### Table of formation energy, effective electron mass and band gap for crystals that contain sulfur

For 7 crystals that contain sulfur, I ran vdW-DF calculations in SIESTA 5.4.2 and collected the formation energy, effective electron mass and band gap in the table below. The mean atomic mass follows from the formula alone and was not computed.

| crystal | mean atomic mass (u) | formation energy (eV/atom) | electron mass (mₑ) | band gap (eV) |
|---|---|---|---|---|
| LaAuS2 (Pnnm) | 100.0 | -1.57 | 0.5 | 1.88 |
| ZnCdSeS (P3m1) | 72.2 | -0.82 | 0.1 | 0.75 |
| MgCdSeS (P3m1) | 61.9 | -1.16 | 0.2 | 1.23 |
| Zr3HfS8 (P-4m2) | 59.1 | -1.59 | 0.2 | 0.93 |
| Li4GeS4 (Cmcm) | 25.4 | -1.21 | 0.7 | 1.84 |
| Li4GeS3O (Cmc2_1) | 23.6 | -1.37 | 1.0 | 1.61 |
| Li8Ge2SO7 (Pm) | 19.2 | -1.95 | 0.6 | 2.59 |

The effective electron mass and the mean atomic mass tend to move in opposite directions in this table. LaAuS2 and MgCdSeS go against this: the effective electron mass of LaAuS2 is larger (0.5 mₑ against 0.2 mₑ), yet its mean atomic mass is higher (100.0 u against 61.9 u).